Lattice parameter a and density for a set of crystals with the rock-salt structure

This table gathers calculated values of lattice parameter a and density for 12 crystals with the rock-salt structure. The calculations used RPBE and were run in the unnamed plane-wave code. The mean atomic mass comes from the formula alone and needs no calculation.

```
crystal,mean atomic mass (u),a (Å),density (g/cm³)
HfN,96,4.575,13.4
HgS,116,5.639,8.6
NbC,52,4.503,7.6
PbTe,167,6.655,7.5
PbS,120,6.082,7.1
LaTe,133,6.549,6.3
FeO,36,4.353,5.8
SnSe,99,6.126,5.7
CuS,48,4.945,5.3
BaS,85,6.514,4.1
MgO,20,4.298,3.4
LiCl,21,5.260,1.9
```

At the two ends of the lattice parameter a range sit PbTe, with 6.655 Å, and MgO, with 4.298 Å. Crystals with a higher mean atomic mass tend to have a larger lattice parameter a as well. The trend does not hold for HgS and BaS. Although HgS has the higher mean atomic mass (116 u versus 85 u), its lattice parameter a of 5.639 Å is smaller than the 6.514 Å of BaS. Another counterexample comes from NbC and LiCl. Although NbC shows the higher mean atomic mass of the two, at 52 u against 21 u, its lattice parameter a is smaller, with 4.503 Å for NbC and 5.260 Å for LiCl.